We calculate the band gap, mean nearest-neighbour distance and density of 8 crystals that contain lead with HSE06, using VASP 6.6.1, and collect the results in the table below. We compute the mean atomic mass from the formula rather than from the simulations.

| crystal | structure | band gap (eV) | mean nearest-neighbour distance (Å) | density (g/cm³) | mean atomic mass (u) |
|---|---|---|---|---|---|
| AgPbAsS3 | P2_1/c | 2.05 | 2.40 | 5.578 | 81.03 |
| ZnHg2PbS4 | R3m | 1.34 | 2.53 | 6.302 | 100.25 |
| ZnHgPbSe3 | P3m1 | 1.36 | 2.64 | 6.490 | 118.35 |
| HgPbSeS | P3m1 | 1.17 | 2.69 | 6.642 | 129.71 |
| Ca2Pb2BiSbS | I4mm | 1.01 | 2.85 | 6.290 | 122.48 |
| Sn2PbS3 | P-3m1 | 0.00 | 2.92 | 5.944 | 90.13 |
| Pb2SeS | P4/nmm | 0.80 | 2.98 | 7.788 | 131.36 |
| Pb2TeS | R-3m | 0.92 | 3.09 | 7.861 | 143.51 |

The table shows a tendency for the band gap to decrease as the mean nearest-neighbour distance increases. A comparison of Pb2TeS and Sn2PbS3 runs against this tendency. Pb2TeS has the larger mean nearest-neighbour distance of the two (3.09 Å against 2.92 Å), while its band gap (0.92 eV) is larger than that of Sn2PbS3 (0.00 eV).